Table of transverse speed of sound and shear modulus for crystals of space group Cc

The transverse speed of sound and shear modulus shown here for 9 crystals of space group Cc come from MACE-MPA-0 calculations run in MACE 0.3.16.

| crystal | transverse speed of sound (km/s) | shear modulus (GPa) |
|---|---|---|
| Hf2SiN4 | 2.95 | 77.92 |
| HfSiN2O | 3.09 | 52.16 |
| Si2CSO | 4.10 | 40.78 |
| ZrSiN2O | 3.35 | 38.87 |
| Ge2PNO | 2.79 | 31.24 |
| GeCO4 | 2.73 | 23.45 |
| SnSiO4 | 2.23 | 15.62 |
| Li2HgSiTeSe3 | 1.58 | 11.74 |
| Ca2MgTe3 | 1.56 | 7.90 |

Among these, Si2CSO has the highest transverse speed of sound (4.10 km/s) and Ca2MgTe3 has the lowest transverse speed of sound (1.56 km/s). In most cases, the crystals with a higher shear modulus also show a higher transverse speed of sound.

Compare Hf2SiN4 with Si2CSO. Although the shear modulus of Hf2SiN4 is higher (77.92 GPa against 40.78 GPa), its transverse speed of sound is lower, at 2.95 km/s against 4.10 km/s. For the 6 crystals that contain oxygen, the mean transverse speed of sound comes to 3.05 km/s. The remaining crystals average 2.03 km/s.